The data set covers 8 crystals that contain sulfur. For each crystal it gives band gap and effective hole mass, calculated with LAK using VASP 6.6.1. The structures used here come from an earlier relaxation with r2SCAN.

| crystal | band gap (eV) | hole mass (mₑ) |
|---|---|---|
| AgSbSeS (R3m) | 0.9 | 0.2 |
| MgHg3S4 (Pm) | 0.8 | 0.3 |
| Pb6SeS5 (P-6m2) | 1.7 | 0.3 |
| Zn7SeS6 (Imm2) | 2.9 | 0.5 |
| MgZn3S4 (Pm) | 3.4 | 0.6 |
| Mg5Te4S (R3m) | 2.7 | 0.6 |
| SrAgSCl (P4/nmm) | 2.0 | 1.1 |
| HfP2S6 (Fdd2) | 2.9 | 1.7 |

The band gaps mostly follow the effective hole masses. A crystal with a larger effective hole mass usually has a larger band gap. SrAgSCl and Zn7SeS6 run against this tendency. The effective hole mass of SrAgSCl is larger, at 1.1 mₑ against 0.5 mₑ. Yet its band gap is smaller, at 2.0 eV against 2.9 eV. The band gap ranges from 0.8 eV for MgHg3S4 to 3.4 eV for MgZn3S4.